Listed below are 6 crystals that contain aluminium together with their minimum direct gap and refractive index, as calculated in the unnamed code at the r2SCAN+D4 level. The geometries used here come from an earlier relaxation with r2SCAN. We include the mean atomic mass for comparison, but it is derived from the formula rather than from the calculations.

| crystal | structure | minimum direct gap (eV) | mean atomic mass (u) | long-wavelength refractive index |
|---|---|---|---|---|
| AlGaCdSe4 | I-4 | 2.4 | 75.00 | 2.4 |
| Al2O3 | C2/m | 5.9 | 20.39 | 1.7 |
| AlGaCu2S4 | I-4 | 1.7 | 44.00 | 2.6 |
| AlPO4 | I-4 | 6.5 | 20.33 | 1.4 |
| AlGaAg2S4 | I-4 | 2.0 | 55.09 | 2.4 |
| AlAgO2 | R-3m | 3.4 | 41.71 | 2.3 |

Of the crystals listed, AlPO4 has the largest minimum direct gap (6.5 eV) and AlGaCu2S4 the smallest (1.7 eV). There is a tendency, rather than a strict rule, for a higher refractive index to accompany a smaller minimum direct gap. The mean minimum direct gap is 5.3 eV among the 3 crystals that contain oxygen and 2.0 eV among those that do not.